## Crystals that contain scandium: Young's modulus and band gap

We calculated the Young's modulus and band gap of 11 crystals that contain scandium with r2SCAN+rVV10. The runs were done in the unnamed plane-wave code. The table shows the results. Note on the mean atomic mass: it is taken from the formula. It was not calculated.

```
crystal      structure  Young's modulus (GPa)  band gap (eV)  mean atomic mass (u)
Sc3AlN4           Pmmm                  408.2            0.7                  27.2
Sc3GaN4           Pmmm                  364.3            0.9                  32.6
ScAlO3             R3c                  280.5            5.3                  24.0
YScAl2O6            R3                  246.1            5.1                  28.4
ScPb2SbO6       P4/mmm                  231.8            2.7                  67.7
ScTaO4            Pnc2                  208.4            4.1                  48.3
ScAlGa2O6        P-6m2                  161.0            3.3                  30.7
LuSc3Au4Sn4      P-43m                  133.5            0.2                 131.0
Lu3ScAu4Sn4      P-43m                  130.0            0.2                 152.7
Sc2Te2Se          R-3m                   54.7            0.4                  84.8
ScInGe2S5         P3m1                   36.1            0.0                  51.7
```

Crystals with a higher mean atomic mass mostly have a lower Young's modulus. LuSc3Au4Sn4 is an exception. Its mean atomic mass is higher than that of ScInGe2S5 (131.0 u against 51.7 u). But its Young's modulus is higher: 133.5 GPa against 36.1 GPa.

The 4 crystals that contain aluminium have a mean Young's modulus of 273.9 GPa. The others have a mean of 165.5 GPa. The Young's modulus ranges from 36.1 GPa for ScInGe2S5 to 408.2 GPa for Sc3AlN4. Not every crystal in this list may be possible to make. The calculations do not decide this. Some exist only on paper.